Below are the density of states near the Fermi level, work function and mean nearest-neighbour distance of 9 films that contain aluminium, each obtained from a PBE calculation in VASP.

```
crystal,crystal structure,film,DOS within 0.2 eV of the Fermi level (states/eV per atom),work function (eV),mean nearest-neighbour distance (Å)
AlW2Si3(110),P4mm,6.9 Å,0.745,4.318,2.58
AlFe2N3(110),–,"9 Å, Al at the surface",0.409,4.500,1.80
AlCuAg(11-20),R3m,7.2 Å,0.390,4.388,2.55
Al2CoNi(110),Pmm2,4.3 Å,0.914,4.551,2.45
AlNi(110),P2_13,9.8 Å,0.522,4.503,2.40
TaAlW2(010),–,"9 Å, Al at the surface",0.821,4.452,2.69
Al3NiRhIr(110),P4mm,4.2 Å,0.587,4.844,2.52
TaAl(11-20),WC type,4.4 Å,0.719,3.865,2.72
Y2AlAu2Sn(10-10),–,"8 Å, Al at the surface",0.549,4.316,2.76
```

Where the work function is larger, the mean nearest-neighbour distance is usually smaller. Al3NiRhIr(110) runs against this: its work function is larger than that of AlFe2N3(110) (4.844 eV against 4.500 eV), yet its mean nearest-neighbour distance is larger (2.52 Å against 1.80 Å). For AlFe2N3(110) and AlNi(110) the work function agrees closely (4.500 eV, 4.503 eV), while the mean nearest-neighbour distance differs clearly (1.80 Å, 2.40 Å).